Change in volume per atom and distance to the site's neighbours for a set of point defects in crystals that contain iridium

Below are change in volume per atom and distance to the site's neighbours of 14 point defects in crystals that contain iridium. They come from PET-OMAD-S calculations run in UPET.

```
crystal     crystal structure                      defect  change in volume (%)  mean distance to neighbours (Å)
NiPd2IrGe2             P4/nmm                      25% In                  3.94                           2.6723
Ir2P             antifluorite  Te-doped, cell of 24 atoms                  3.64                           2.5505
YIr2Si2                P4/nmm                      25% Zn                  2.10                           2.4908
NiPtIr2Si4                 Pm  Au-doped, cell of 32 atoms                  0.67                           2.6253
V3Ir                    Pm-3n                      25% Pt                  0.42                           2.6606
Ir3W                 P6_3/mmc                    16.7% Ta                  0.31                           2.7420
CuIrMo6                P4/mmm                     16.7% W                  0.26                           2.7715
NiIr11                  P-6m2                    2.27% Cu                 -0.32                           2.6933
IrO2                 P4_2/mnm  Ga-doped, cell of 24 atoms                 -0.51                           1.9697
Hf2PtIrSi2             Pmc2_1  Cu-doped, cell of 24 atoms                 -0.70                           2.4480
YIr2              cubic Laves                    12.5% Zr                 -0.76                           3.1013
Co3IrSi4                   R3  Ni-doped, cell of 32 atoms                 -1.33                           2.5346
Zr2Ir                  I4/mcm   V-doped, cell of 24 atoms                 -1.72                           3.1763
IrSn2                fluorite                    12.5% Ge                 -2.38                           2.6477
```

No clear pattern links the change in volume per atom to the distance to the site's neighbours in this set.